## Gap between filled and empty levels and defect formation energy of point defects in crystals that contain selenium

We calculated the gap between filled and empty levels and defect formation energy of 11 point defects in crystals that contain selenium with PBEsol, using GPAW. The results are listed below.

| crystal | crystal structure | defect | gap between filled and empty levels (eV) | defect formation energy (eV) |
|---|---|---|---|---|
| Al2SeS | – | Al-on-Se antisite, sheet, cell of 36 atoms | 0.00 | 3.9 |
| GeSnSeS | R3m | S vacancy, cell of 27 atoms | 0.00 | 2.1 |
| Sn3PbSe4 | Pm-3m | Pb-on-Se antisite (next to 6 Sn), cell of 32 atoms | 0.00 | 1.9 |
| PdSeS | P2_12_12_1 | S vacancy, cell of 23 atoms | 0.00 | 1.8 |
| Bi4P2Te5Se | P3m1 | Bi vacancy (site 1 of 4), cell of 35 atoms | 0.00 | 1.5 |
| NaInSe2 | R-3m | Na-on-In antisite, cell of 28 atoms | 0.00 | 1.4 |
| Zn2TeSe | P3m1 | Se interstitial, +3% biaxial strain in the (0001) plane, cell of 37 atoms | 0.56 | 1.3 |
| HfSe2 | – | Se vacancy, sheet, cell of 35 atoms | 0.00 | 1.0 |
| Al2Se3 | Cc | Se vacancy (site 1 of 3), cell of 29 atoms | 1.83 | 0.6 |
| AlGaCu2Se4 | I-4 | Ga-on-Al antisite, cell of 32 atoms | 0.38 | 0.5 |
| Zn3Hg2SeS4 | R3m | Zn-on-Hg antisite (next to 4 S), cell of 30 atoms | 0.57 | -1.3 |

- The defect formation energy is highest for the Al-on-Se antisite in Al2SeS, at 3.9 eV, and lowest for the Zn-on-Hg antisite in Zn3Hg2SeS4, at -1.3 eV.
- The defect formation energy and the gap between filled and empty levels tend to move in opposite directions: a higher defect formation energy usually comes with a smaller gap between filled and empty levels.
- The tendency does not hold for the Se interstitial in Zn2TeSe and the Se vacancy in HfSe2. Although the Se interstitial in Zn2TeSe has a higher defect formation energy (1.3 eV against 1.0 eV), its gap between filled and empty levels of 0.56 eV is larger than the 0.00 eV of the Se vacancy in HfSe2.